**Crystals that contain tin: longitudinal speed of sound, elastic constant C12 and elastic constant C11**

For each of 10 crystals that contain tin, the table gives the longitudinal speed of sound, elastic constant C12 and elastic constant C11 as calculated with PET-OMAD-S+D3(BJ) in UPET.

```
crystal            structure  longitudinal speed of sound (km/s)  C12 (GPa)  C11 (GPa)
Ge3Sn3N8                 P-6                                 5.4         73      160.6
Mg2SiSnN4                I-4                                 7.4        105      224.6
MgSnN2                   R3m                                 6.2         93      229.2
Mg4Si3SnN8              P3m1                                 8.2        110      271.6
BaSnO3      cubic perovskite                                 6.3         88      299.6
SrSnO3      cubic perovskite                                 6.7         78      319.8
Si4SnC5                  R3m                                 9.5        109      410.6
Si4SnC5                 P3m1                                 9.6        107      419.0
Si7SnC8                  R3m                                10.2        105      438.5
Si5SnC6                 P31m                                10.0        110      438.9
```

On the whole, a higher longitudinal speed of sound goes with a higher elastic constant C11. Compare Mg2SiSnN4 with BaSnO3: the longitudinal speed of sound is 7.4 km/s for Mg2SiSnN4 and 6.3 km/s for BaSnO3, so higher for Mg2SiSnN4, whereas the elastic constant C11 of Mg2SiSnN4, 224.6 GPa, is lower than that of BaSnO3, 299.6 GPa. Another exception is found for Mg4Si3SnN8 and SrSnO3. Of the two, Mg4Si3SnN8 has the higher longitudinal speed of sound, at 8.2 km/s against 6.7 km/s, but its elastic constant C11 (271.6 GPa) is lower than that of SrSnO3 (319.8 GPa). The longitudinal speed of sound ranges from 5.4 km/s for Ge3Sn3N8 to 10.2 km/s for Si7SnC8. Averaged over the 4 crystals that contain carbon, the longitudinal speed of sound is 9.8 km/s. For the others the mean is 6.7 km/s.